The table below lists mean nearest-neighbour distance, surface energy and maximum atomic spin moment for 13 films with (001) faces that contain iron, all calculated with PBE in VASP.

```
crystal,crystal structure,film,mean nearest-neighbour distance (Å),surface energy (J/m²),max. spin moment of an atom (μB)
FeMo2(001),Fmmm,12.9 Å,2.5819,2.9,2.253
Fe4Co(001),I4/mmm,14.3 Å,2.4497,2.6,2.919
Fe2Co2Ni(001),C2/m,16.4 Å,2.4612,2.5,2.890
Fe2Co(001),Fmmm,12.1 Å,2.4300,2.4,2.697
Fe2Co3(001),I4/mmm,21.2 Å,2.4202,2.3,2.733
Fe(001),fcc,5.2 Å,2.4597,2.1,2.688
Fe2CoRh(001),Cmcm,4.1 Å,2.4094,2.0,3.030
FeNi(001),P2/m,6.2 Å,2.4817,2.0,2.813
Fe2NiPt3(001),P2/m,6.6 Å,2.6298,1.8,3.119
Fe2N(001),Pbcn,4.7 Å,1.8735,1.4,2.270
FeCo2Se4(001),C2/m,16.1 Å,2.3083,1.0,2.352
LiFeO2(001),I4_1/amd,4.2 Å,2.0212,0.5,3.559
KFeSe2(001),C2/c,10.4 Å,2.5531,0.4,2.321
```

The largest maximum atomic spin moment in the table belongs to LiFeO2(001) (3.559 μB), the smallest to FeMo2(001) (2.253 μB). Sorting the table by mean nearest-neighbour distance does not bring the maximum atomic spin moment into any clear order.